We ran PBEsol calculations in ABINIT on 6 crystals that contain silicon and collected their degree of spin polarisation near the Fermi level, density of states near the Fermi level and formation energy in the table below. We list the mean atomic mass for reference only, since it comes from the formula and not from the calculations.

| crystal | structure | mean atomic mass (u) | degree of spin polarisation (%) | DOS within 0.2 eV of the Fermi level (states/eV per atom) | formation energy (eV/atom) |
|---|---|---|---|---|---|
| Zr2VRu3Si3 | Amm2 | 69.0 | 14 | 0.629 | −0.811 |
| Zr3Co3SiGe2 | P-6 | 69.3 | 5 | 0.710 | −0.771 |
| Hf3Co3SiGe2 | P-6 | 98.4 | 1 | 0.660 | −0.751 |
| Fe3Si | Fm-3m | 48.9 | 7 | 0.840 | −0.384 |
| Fe4Si3Pb | R3 | 64.4 | 75 | 0.863 | −0.110 |
| FeSi | rock salt | 42.0 | 61 | 1.426 | 0.206 |

On the whole, the formation energy goes up as the density of states near the Fermi level goes up. Expect some exceptions. Take Zr3Co3SiGe2 (density of states near the Fermi level 0.710 states/eV per atom, formation energy −0.771 eV/atom) and Hf3Co3SiGe2 (density of states near the Fermi level 0.660 states/eV per atom, formation energy −0.751 eV/atom). The first has the higher density of states near the Fermi level, but its formation energy is lower, which goes against the trend.